Data set on point defects in crystals that contain selenium: outward shift of the neighbours and maximum gap near the Fermi level

In the table, 16 point defects in crystals that contain selenium are listed together with their outward shift of the neighbours and maximum gap near the Fermi level, obtained from PBE+D3(BJ) calculations performed in VASP.

| crystal | crystal structure | defect | mean outward shift of neighbours (Å) | max. gap near the Fermi level (eV) |
|---|---|---|---|---|
| GaIn3Te2Se2 | P3m1 | Te-on-Se antisite (site 1 of 2), cell of 32 atoms | 0.07 | 0.227 |
| Sn4SeS7 | Pm | S vacancy (site 7 of 7), cell of 23 atoms | 0.02 | 0.428 |
| WMoSe3S | P3m1 | W-on-Mo antisite, cell of 24 atoms | 0.00 | 0.720 |
| WMo3Se2S6 | P-6m2 | W-on-Mo antisite (site 1 of 2), cell of 36 atoms | 0.00 | 0.786 |
| W2Mo2Se3S5 | Pm | Mo-on-W antisite (next to 4 S and 2 Se), cell of 24 atoms | 0.00 | 0.783 |
| WMo2Se3S3 | Cm | Mo vacancy (next to 2 S and 4 Se), cell of 26 atoms | -0.03 | 0.546 |
| Sn2Se3S | P3m1 | Se-on-Sn antisite (next to 6 Se), cell of 24 atoms | -0.03 | 0.598 |
| W3MoSe3S5 | Cm | S vacancy (site 5 of 5), cell of 23 atoms | -0.04 | 0.245 |
| WSeS | P-3m1 | S vacancy, cell of 23 atoms | -0.05 | 0.457 |
| Sb6Te6Se2S | Cm | S-on-Se antisite, cell of 30 atoms | -0.05 | 0.363 |
| W3MoSe4S4 | Cm | Se vacancy (site 4 of 4), cell of 23 atoms | -0.07 | 0.384 |
| WMo3Se8 | Pmm2 | Se vacancy (site 4 of 4), cell of 23 atoms | -0.07 | 0.475 |
| WSe2 | P6_3/mmc | Se vacancy, −3% biaxial strain in the (0001) plane, cell of 23 atoms | -0.08 | 0.630 |
| Sb2Se3 | Pnma | Se vacancy (2-fold site), cell of 39 atoms | -0.22 | 0.331 |
| Zr2SeS3 | P-3m1 | Zr vacancy (site 2 of 3), cell of 35 atoms | -0.25 | 0.366 |
| Al2TeSe | R3m | Al vacancy (next to 1 Al and 3 Te), cell of 27 atoms | -0.66 | 0.832 |

Within this set, the outward shift of the neighbours cannot be inferred from the maximum gap near the Fermi level in any clear way. Averaged over the 3 crystals that contain tellurium, the outward shift of the neighbours is -0.21 Å. For the remaining crystals the mean is -0.06 Å. The smallest outward shift of the neighbours was calculated for the Al vacancy in Al2TeSe, -0.66 Å, whereas the Te-on-Se antisite in GaIn3Te2Se2 reaches the largest outward shift of the neighbours in the set, 0.07 Å.